Summary of Fermi velocity, elastic constant C44 and maximum atomic spin moment for crystals with the half-Heusler structure

The table below lists the Fermi velocity, elastic constant C44 and maximum atomic spin moment of 6 crystals with the half-Heusler structure, calculated at the PBEsol level with the unnamed plane-wave code.

```
crystal,mean Fermi velocity (×10⁵ m/s),C44 (GPa),max. spin moment of an atom (μB)
FeNiSb,1.691,35,2.85
VPtSi,3.533,36,1.38
MnPdSb,7.927,36,3.84
MnPtSb,7.713,42,3.78
NiMoSi,2.083,46,0.73
VNiSi,1.445,93,0.67
```

A higher Fermi velocity tends to go with a larger maximum atomic spin moment, although not in every case. VPtSi and FeNiSb are an exception: the Fermi velocity of VPtSi is higher (3.533 ×10⁵ m/s against 1.691 ×10⁵ m/s), but its maximum atomic spin moment of 1.38 μB is smaller than that of FeNiSb (2.85 μB). Of the crystals listed, MnPdSb has the highest Fermi velocity (7.927 ×10⁵ m/s) and VNiSi the lowest (1.445 ×10⁵ m/s).